## Computed values: volume per atom, density and formation energy of crystals of three elements

Below are the volume per atom, density and formation energy of 15 crystals of three elements. We calculated them with PBE, using VASP. Mean atomic mass comes from the chemical formula alone. No calculation was needed for it.

| crystal | volume per atom (Å³) | mean atomic mass (u) | density (g/cm³) | formation energy (eV/atom) |
|---|---|---|---|---|
| GdPtBi (half-Heusler) | 26.1 | 187.10 | 11.91 | -1.02 |
| FePtSe2 (P-3m1) | 18.0 | 102.22 | 9.42 | -0.03 |
| HfTiC2 (Cm) | 11.4 | 62.59 | 9.09 | -0.90 |
| CaFe4Sb12 (Im-3) | 22.9 | 101.45 | 7.37 | -0.16 |
| In8AsN7 (Cm) | 17.4 | 68.22 | 6.49 | 0.14 |
| Zr3HfSi4 (Pmm2) | 18.2 | 70.56 | 6.45 | -0.54 |
| MnPbS2 (C2/m) | 21.7 | 81.56 | 6.24 | -0.49 |
| TlCdI3 (Cmcm) | 38.9 | 139.50 | 5.96 | -0.71 |
| YZrB4 (Immm) | 11.1 | 37.23 | 5.56 | -0.78 |
| In2Ge2O7 (C2/m) | 13.5 | 44.26 | 5.45 | -1.62 |
| La2Al2I (P6_3/mmc) | 29.7 | 91.74 | 5.13 | -0.85 |
| B3SbP2 (P3m1) | 13.9 | 36.02 | 4.31 | 0.00 |
| ScAl3N4 (P3m1) | 11.6 | 22.74 | 3.26 | -1.40 |
| SiCO4 (P-6m2) | 13.6 | 17.35 | 2.12 | -1.64 |
| Na6CO (P-6m2) | 18.5 | 20.74 | 1.87 | 0.16 |

Of all the crystals here, TlCdI3 has the largest volume per atom: 38.9 Å³. At the other end sits YZrB4, with 11.1 Å³. On the whole, a crystal with a higher mean atomic mass also has a larger volume per atom. This is a tendency, not a law.

HfTiC2 is an exception. Its mean atomic mass is higher than that of Na6CO (62.59 u against 20.74 u). Yet its volume per atom is smaller: 11.4 Å³ against 18.5 Å³. YZrB4 and SiCO4 also break the pattern. YZrB4 has the higher mean atomic mass, at 37.23 u against 17.35 u. Yet its volume per atom is smaller: 11.1 Å³ against 13.6 Å³.